## Comparison of crystals that contain tellurium by calculated maximum atomic spin moments

Listed below are the maximum atomic spin moments of 8 crystals that contain tellurium, as calculated with PBE in Quantum ESPRESSO 7.5. The crystal structures had previously been relaxed with PBE+D3(BJ). No calculation is required for the mean atomic mass, which is determined by the formula.

```
crystal             max. spin moment of an atom (μB)  mean atomic mass (u)
VSnTe4 (P-3m1)                                   0.0                   113
MnBi2Te2Se2 (R-3m)                               4.2                   127
ReTeSe (P-6m2)                                   0.3                   131
VTeS (P-3m1)                                     0.5                    70
MnBi2Te2Se2 (R3m)                                4.2                   127
VSnTe4 (P2/m)                                    1.2                   113
Hf2VTe3Se3 (P3m1)                                1.3                   114
VSn2Te3Se3 (P3m1)                                1.5                   101
```

The mean atomic mass and the maximum atomic spin moment do not appear to be related in any systematic way here. When the table is divided into the 5 crystals that contain vanadium and the others, mean maximum atomic spin moments of 0.9 μB and 2.9 μB are found, respectively.